Computed band gap and density of selected crystals that contain selenium

For 11 crystals that contain selenium, the band gap and density given below were obtained from HSEsol calculations performed in the unnamed code.

```
crystal      structure  band gap (eV)  density (g/cm³)
PbSe         rock salt          0.564            8.384
CdPb3Se4         Pm-3m          0.000            8.115
CdPbSe2         P4/mmm          0.000            7.841
Cd3PbSe4         Pm-3m          0.000            7.539
LaLuSe3           Pnma          2.587            6.854
GaCuSe2          I-42d          1.400            5.655
Ga2Cu2Se3S          C2          1.591            5.405
GaCuSeS             Cc          1.783            5.127
Ga2Cu2SeS3          C2          1.986            4.817
LiAl2AgSe4         I-4          3.134            4.319
LiGaSeS     I2_12_12_1          3.688            3.705
```

The density ranges from 3.705 g/cm³ for LiGaSeS to 8.384 g/cm³ for PbSe. A larger band gap generally goes with a lower density in this set. The tendency does not hold for PbSe relative to CdPbSe2: with 0.564 eV against 0.000 eV, PbSe has the larger band gap, but its density of 8.384 g/cm³ is higher than that of CdPbSe2, 7.841 g/cm³. Averaged over the 4 crystals that contain lead, the density is 7.970 g/cm³. For the remaining crystals, the mean is 5.126 g/cm³.